# Computed values for films that contain barium: minimum direct gap, electron affinity and ionisation energy

Here we turn to 14 films that contain barium, whose minimum direct gap, electron affinity and ionisation energy were calculated with HSE06. All calculations were made in VASP 6.6.1, and the table below sets out the results. The geometry of each crystal comes from an earlier relaxation with PBEsol, which is a different method from the one used here.

| crystal | crystal structure | film | minimum direct gap (eV) | electron affinity (eV) | ionisation energy (eV) |
|---|---|---|---|---|---|
| BaNiO3(11-20) | P6_3mc | 8.4 Å | 2.55 | 3.98 | 6.5 |
| Ba2PtH6(110) | Cmce | 5.4 Å | 2.94 | 1.36 | 4.3 |
| BaSrTe2(110) | – | 9 Å, Ba at the surface | 2.39 | 2.12 | 4.4 |
| BaSrTiO4(100) | I4mm | 9.8 Å | 3.49 | 1.49 | 4.7 |
| BaBiBrO2(100) | I4mm | 4.1 Å | 3.89 | 2.50 | 6.3 |
| Ba2SrS3(100) | – | 11 Å, Ba at the surface | 2.68 | 1.62 | 4.3 |
| BaTe(110) | rock salt | 19.7 Å | 1.98 | 2.48 | 4.4 |
| BaCdAsF(100) | P4/nmm | 10.9 Å | 1.62 | 2.48 | 4.0 |
| BaAl2Te4(100) | I422 | 12.7 Å | 2.56 | 3.34 | 5.9 |
| Ba2YNbO6(110) | – | 9 Å, O at the surface | 3.55 | 2.70 | 6.3 |
| Ba6Sr5Pb4S15(100) | – | 11 Å, Pb at the surface | 1.63 | 3.47 | 5.1 |
| Ba3GaN3(0001) | – | 8 Å, Ga at the surface | 1.53 | 1.98 | 3.4 |
| BaS(110) | rock salt | 11.2 Å | 2.50 | 1.77 | 4.3 |
| Ba9GaIn2N9(0001) | – | 8 Å, In at the surface | 1.62 | 2.09 | 3.5 |

A larger electron affinity mostly goes together with a higher ionisation energy in this table, although some crystals depart from this. One departure from the rule is found in BaCdAsF(100), whose electron affinity of 2.48 eV is larger than the 1.49 eV of BaSrTiO4(100), while its ionisation energy of 4.0 eV is lower than the 4.7 eV of BaSrTiO4(100). Another departure concerns Ba3GaN3(0001) and Ba2PtH6(110). Although Ba3GaN3(0001) has the larger electron affinity of the two, 1.98 eV as opposed to 1.36 eV, it shows the lower ionisation energy: 3.4 eV against 4.3 eV for Ba2PtH6(110). If we separate the 4 crystals that contain oxygen from the rest, the mean ionisation energy is 6.0 eV in the first group and 4.4 eV in the second. The ionisation energy spans a range from 3.4 eV for Ba3GaN3(0001) up to 6.5 eV for BaNiO3(11-20).